### Point defects in crystals that contain aluminium: maximum gap near the Fermi level and defect formation energy

The table below has 6 point defects in crystals that contain aluminium in it. The columns are maximum gap near the Fermi level and defect formation energy. None of it is measured. It all comes from r2SCAN runs in GPAW 26.7.0.

```
crystal   crystal structure                                               defect  max. gap near the Fermi level (eV)  defect formation energy (eV)
InAlSb2               P-4m2                  Sb-on-Al antisite, cell of 32 atoms                                0.27                          1.95
AlInO3                  R3c                  Al-on-In antisite, cell of 40 atoms                                3.29                         -3.03
InAlN2                 P3m1  N vacancy (next to 3 Al and 1 In), cell of 35 atoms                                1.84                          4.29
AlAs               wurtzite                  Al-on-As antisite, cell of 72 atoms                                1.18                          2.89
Al2SbP                 P3m1                   Sb-on-P antisite, cell of 36 atoms                                0.79                          0.73
Al3SbAs2               P3m1                    Al interstitial, cell of 25 atoms                                0.37                          3.14
```

- For the maximum gap near the Fermi level, the two ends are the Al-on-In antisite in AlInO3 at 3.29 eV and the Sb-on-Al antisite in InAlSb2 at 0.27 eV.
- Sort by the maximum gap near the Fermi level and look at the defect formation energy. It jumps around. No clear relation.
- Now group them. Crystals that contain antimony: 3 of them, mean maximum gap near the Fermi level 0.48 eV. All the others: mean maximum gap near the Fermi level 2.10 eV.

These are neutral defects. Any atom added or removed comes from or goes to the pure element.